**Density of states near the Fermi level and maximum atomic spin moment of crystals of three elements, a worked exercise**

Consider the following 12 crystals of three elements. Their density of states near the Fermi level and maximum atomic spin moment were calculated using CP2K at the LDA level, and the results are given in the table. It should be borne in mind that the atomic positions and cell shapes come from a prior relaxation with PBEsol. We should add that the mean atomic mass comes from the formula of each crystal rather than from the calculations.

| crystal | structure | DOS within 0.2 eV of the Fermi level (states/eV per atom) | max. spin moment of an atom (μB) | mean atomic mass (u) |
|---|---|---|---|---|
| MnZnSe2 | P-3m1 | 0.24 | 4.527 | 70 |
| MnInO3 | P6_3/mmc | 0.18 | 3.752 | 44 |
| TiFeO3 | R3c | 0.41 | 3.742 | 30 |
| MnGaNi2 | I4/mmm | 0.45 | 3.419 | 61 |
| MnCu3N | P4/mmm | 0.40 | 3.242 | 52 |
| MnCrAs2 | Pnnm | 0.63 | 2.929 | 64 |
| AlFeCo2 | Heusler | 0.28 | 2.829 | 50 |
| YMnAl | P4/nmm | 0.88 | 2.721 | 57 |
| CoH2O2 | Cm | 0.50 | 2.621 | 19 |
| Fe3NiB2 | Fmm2 | 0.61 | 2.155 | 41 |
| VGaSe4 | Cmmm | 0.57 | 0.000 | 73 |
| VCrS4 | Cmmm | 1.14 | 0.000 | 39 |

Crystals with a larger maximum atomic spin moment tend, on the whole, to have a lower density of states near the Fermi level. Compare MnGaNi2 with AlFeCo2. The maximum atomic spin moment of MnGaNi2 is larger (3.419 μB against 2.829 μB), while its density of states near the Fermi level is higher (0.45 states/eV per atom against 0.28 states/eV per atom).